### Computed electron–phonon coupling constant and minimum optical phonon frequency of crystals that contain aluminium

Listed here are 11 crystals that contain aluminium together with their electron–phonon coupling constant and minimum optical phonon frequency, each obtained from a PBEsol calculation in the unnamed plane-wave code.

| crystal | electron–phonon coupling λ | min. optical phonon at Γ (cm⁻¹) |
|---|---|---|
| TiAlIr (I4mm) | 0.467 | 185.70 |
| AlCuRu2 (I-4m2) | 0.938 | 158.23 |
| Al2CuRu (P4/mmm) | 0.300 | 144.77 |
| AlWMo2 (P4_2/mmc) | 0.324 | 134.14 |
| Zr3Al3Cu2Rh (P-62m) | 0.423 | 127.48 |
| Al3NiCu2 (P4/mmm) | 0.299 | 121.80 |
| Al3PN2 (P3m1) | 0.346 | 114.09 |
| AlCuIr (P3m1) | 0.487 | 95.71 |
| Nb3Al2WC2 (P3m1) | 0.308 | 77.16 |
| AlInSbN (R3m) | 0.391 | 64.98 |
| HfAlWC (P-6m2) | 0.803 | 58.20 |

The electron–phonon coupling constant and the minimum optical phonon frequency show no clear relation in this table. The largest electron–phonon coupling constant in the set belongs to AlCuRu2 (0.938), and the smallest belongs to Al3NiCu2 (0.299).